### Calculated phonon-limited resistivity at 300 K and shear modulus of crystals of space group Fmm2

The table below lists the phonon-limited resistivity at 300 K and shear modulus of 13 crystals of space group Fmm2, calculated with PBEsol in the unnamed plane-wave code.

```
crystal,resistivity from phonons at 300 K (μΩ cm),shear modulus (GPa)
Ta3NbSi2,39,114.65
TiTa3Si2,32,130.37
Ti3MoSi2,39,116.15
Ta3MoSi2,50,113.28
HfTa3Si2,32,129.91
ZrTa2MoSi2,46,109.67
V3WSi2,65,114.01
Zr3MoSi2,40,102.68
ZrHfTa2Si2,27,121.26
Zr3WSi2,35,106.40
V3MoSi2,62,111.44
ZrTa2NbSi2,32,121.30
ZrTa3Si2,31,126.24
```

In most cases, a crystal with a higher phonon-limited resistivity at 300 K than another has the lower shear modulus of the two. The tendency does not hold for V3WSi2 and Zr3MoSi2: V3WSi2 has the higher phonon-limited resistivity at 300 K of the two, 65 μΩ cm against 40 μΩ cm, but its shear modulus, 114.01 GPa, is higher than that of Zr3MoSi2, 102.68 GPa. In the series TiTa3Si2 130.37 GPa, ZrTa3Si2 126.24 GPa, HfTa3Si2 129.91 GPa, where one element is replaced by the next one down in the same group, the shear modulus does not change in a single direction. Averaged over the 8 crystals that contain tantalum, the shear modulus is 120.84 GPa. The remaining crystals give a mean of 110.14 GPa. At 130.37 GPa, TiTa3Si2 has the highest shear modulus in the table, and Zr3MoSi2, at 102.68 GPa, has the lowest.